## Band gaps of crystals that contain tellurium

For 7 crystals that contain tellurium, band gaps were calculated with PBE0@PBE using GPAW 26.7.0. The results are given below. The crystal structures were relaxed beforehand with r2SCAN. The mean atomic mass follows from the chemical formula and is therefore not an output of the calculations.

| crystal | band gap (eV) | mean atomic mass (u) |
|---|---|---|
| Mg6TeSeO12 (R-3) | 5.4 | 27.22 |
| MgTe (wurtzite) | 3.9 | 75.95 |
| Cd12TeSe2S9 (P31m) | 2.0 | 80.13 |
| MgZnCd2Te4 (Pm) | 2.5 | 103.11 |
| Zn3HgTe4 (P3m1) | 1.8 | 113.39 |
| Cd2HgTe2S (Imm2) | 1.5 | 118.78 |
| MgCdHgTe3 (P3m1) | 1.6 | 120.02 |

Band gap ranges from 1.5 eV for Cd2HgTe2S to 5.4 eV for Mg6TeSeO12. In general, where the mean atomic mass is higher, the band gap is smaller. Compare MgZnCd2Te4 (mean atomic mass 103.11 u, band gap 2.5 eV) with Cd12TeSe2S9 (mean atomic mass 80.13 u, band gap 2.0 eV). Here the crystal with the higher mean atomic mass has the larger band gap. Mean band gap: 1.6 eV for the 3 crystals that contain mercury, 3.5 eV for the remaining crystals.